# Overview of crystals that contain caesium with calculated mean nearest-neighbour distance, formation energy and density

We calculate the mean nearest-neighbour distance, formation energy and density of 13 crystals that contain caesium with MACE-MPA-0, using MACE, and collect the values in the table below. The calculations do not produce the mean atomic mass. It comes directly from the chemical formula.

```
crystal        structure  mean nearest-neighbour distance (Å)  mean atomic mass (u)  formation energy (eV/atom)  density (g/cm³)
CsPH2O4             P2_1                                 1.48                  28.7                       -2.02             3.05
Cs2KScH6           Fm-3m                                 2.34                  35.6                       -0.36             2.90
CsLuTi2O6           Amm2                                 2.01                  50.0                       -3.01             6.33
CsLiCl2           P4/nmm                                 2.72                  52.7                       -2.00             2.96
Cs2SiP2             Ibam                                 2.76                  71.2                       -0.50             3.59
Cs2PdCl4          P4/mmm                                 2.71                  73.4                       -1.53             3.06
CsYBr2Cl2            R3m                                 2.93                  75.4                       -2.09             3.54
Cs2MnS2             Ibam                                 2.91                  77.0                       -0.99             3.74
Cs3Zr3CuAu2N6       C222                                 2.35                  80.9                       -0.34             6.18
Cs6IClO2           P-6m2                                 3.08                  99.2                       -1.42             4.01
Cs4CdPb3Br12       Im-3m                                 3.17                 111.2                       -1.44             4.43
CsW2P2            I4/mmm                                 2.72                 112.5                       -0.18             8.35
CsSnI2Br            Pmmm                                 3.29                 117.1                       -1.16             4.27
```

In general, the density rises with the mean atomic mass, although not in every case. Counter to this tendency, the density of Cs2MnS2 (3.74 g/cm³) is lower than that of CsLuTi2O6 (6.33 g/cm³), even though the mean atomic mass of Cs2MnS2 is higher (77.0 u vs 50.0 u). The lower density of Cs2MnS2 comes from the space its atoms occupy. Each takes 34.2 Å³, compared with 13.1 Å³ in CsLuTi2O6, which outweighs the higher mean atomic mass of Cs2MnS2.